# Results for crystals that contain lithium: elastic constant C44 and volume per atom

I calculated the elastic constant C44 and volume per atom of 11 crystals that contain lithium with PET-OMat-S, using UPET 0.3.1, and the values are collected below.

```
crystal,structure,C44 (GPa),volume per atom (Å³)
LiPt7,Fm-3m,88.98,15.11
LiH,rock salt,45.21,7.98
LiCrTe2,P-3m1,40.28,23.32
Li2Zn4NiPt,R-3m,28.73,13.46
Li2Pt,P6/mmm,18.21,13.52
CaLiAs,P-6m2,15.73,21.73
SrLi2Ga2,I4/mmm,12.44,22.41
Li4AsCl,R-3m,8.48,19.64
LiAuI2,R3m,4.86,33.99
Li2IBr,R3m,3.95,29.39
Li3VTe4,Pm-3m,0.07,26.66
```

The highest elastic constant C44 I found is that of LiPt7 (88.98 GPa). The lowest elastic constant C44 is that of Li3VTe4 (0.07 GPa). In general, where the volume per atom is larger, the elastic constant C44 tends to be lower. Compared with Li4AsCl, LiCrTe2 has a larger volume per atom (23.32 Å³ against 19.64 Å³) and still an elastic constant C44 that is higher (40.28 GPa against 8.48 GPa). LiPt7 and Li2Zn4NiPt are a further exception: LiPt7 has the larger volume per atom (15.11 Å³ against 13.46 Å³), yet its elastic constant C44 is higher than that of Li2Zn4NiPt (88.98 GPa against 28.73 GPa). The mean elastic constant C44 is 45.31 GPa for the 3 crystals that contain platinum and 16.38 GPa for the remaining ones.